## Table of formation energy and effective electron mass for crystals that contain magnesium

The table below lists the formation energy and effective electron mass of 7 crystals that contain magnesium, which we calculate with PBEsol in SIESTA.

```
crystal	structure	formation energy (eV/atom)	electron mass (mₑ)
Cs2MgZnF6	Fm-3m	-3.00	0.5
Mg4SnTeSe4	R3m	-1.05	0.3
MgZn5S6	P3m1	-0.92	0.2
MgZnSe2	R3m	-0.90	0.1
MgGa2SnN4	Pm	-0.59	0.1
Mg3As2	Pn-3m	-0.41	0.1
MgGeAs2	Pna2_1	-0.23	0.1
```

The formation energy ranges from -3.00 eV/atom for Cs2MgZnF6 to -0.23 eV/atom for MgGeAs2. As a rule, where the effective electron mass is larger, the formation energy is lower. Averaging the formation energy gives -1.61 eV/atom over the 3 crystals that contain zinc and -0.57 eV/atom over the others.